Calculations with MACE-MPA-0 in MACE were carried out for 14 crystals of two elements. The table lists the resulting formation energy, density and mean nearest-neighbour distance.

| crystal | structure | formation energy (eV/atom) | density (g/cm³) | mean nearest-neighbour distance (Å) |
|---|---|---|---|---|
| LuY | P-6m2 | 0.006 | 7.15 | 3.4414 |
| AgSb3 | Cu3Au type | 0.252 | 7.73 | 3.2997 |
| CaMg3 | Fm-3m | -0.048 | 1.82 | 3.2235 |
| LiSc | P4/nmm | 0.065 | 1.93 | 3.0720 |
| Ta3Sb2 | R-3m | 0.010 | 12.66 | 2.8498 |
| ZrCu2 | Cmcm | -0.069 | 7.64 | 2.6364 |
| ZrSi | Pnma | -0.949 | 5.63 | 2.5905 |
| Ni3Sb | Fm-3m | -0.107 | 9.54 | 2.5627 |
| PtGe | Pnma | -0.488 | 13.25 | 2.5100 |
| Ni3Pd | R-3m | 0.074 | 9.60 | 2.5050 |
| CoNi | Fd-3m | 0.012 | 8.92 | 2.4929 |
| Fe2Co3 | I4/mmm | -0.023 | 8.29 | 2.4516 |
| TiS2 | rutile | -1.167 | 3.16 | 2.3741 |
| PdP2 | C2/c | -0.442 | 5.45 | 2.2664 |

Across these crystals, the formation energy gave no useful indication of the density.